We calculate the density and band gap of 12 crystals that contain oxygen with PBEsol+D3(BJ), running VASP 6.6.1, and collect the results in this table. The mean atomic mass does not come from the calculations. It follows directly from the formula.

```
crystal	structure	density (g/cm³)	band gap (eV)	mean atomic mass (u)
ZnSnO3	R3c	6.917	1.286	46
ZnIn2SnO6	P-6m2	6.745	0.000	51
GeSnO4	Cmmm	6.563	0.970	43
MgIn4CdO8	F-43m	6.516	1.460	52
GeO2	fluorite	6.469	0.000	35
Mg3ZnSn2O8	R-3m	5.354	1.237	36
Mg3ZnGe2O8	R-3m	4.842	2.251	29
GeO2	P3_121	4.419	3.399	35
SiO2	rutile	4.284	5.528	20
Mg3ZnSi2O8	R-3m	4.105	3.765	23
KCdCO3F	P-6m2	4.009	1.982	33
KCdHCO3	P-6m2	3.908	1.389	30
```

The mean atomic mass and the density tend to rise together: a higher mean atomic mass usually comes with a higher density. The tendency does not hold for KCdHCO3 and SiO2. Although KCdHCO3 has a higher mean atomic mass (30 u, against 20 u for SiO2), its density of 3.908 g/cm³ is lower than the 4.284 g/cm³ of SiO2. The atoms of KCdHCO3 occupy 12.902 Å³ each, compared with 7.763 Å³ for SiO2. This larger volume per atom outweighs the heavier atoms and makes KCdHCO3 the less dense of the two. MgIn4CdO8 and ZnSnO3 give another counterexample. Compared with ZnSnO3, MgIn4CdO8 shows a higher mean atomic mass (52 u versus 46 u) together with a lower density (6.516 g/cm³ versus 6.917 g/cm³). Although its atoms are heavier, MgIn4CdO8 is less dense than ZnSnO3, because each atom takes up more room: 13.179 Å³ against 11.144 Å³. The density climbs at each step of the series Mg3ZnSi2O8 4.105 g/cm³, Mg3ZnGe2O8 4.842 g/cm³, Mg3ZnSn2O8 5.354 g/cm³, in which one element descends its group. Measured band gaps are usually larger than those that PBEsol+D3(BJ) gives.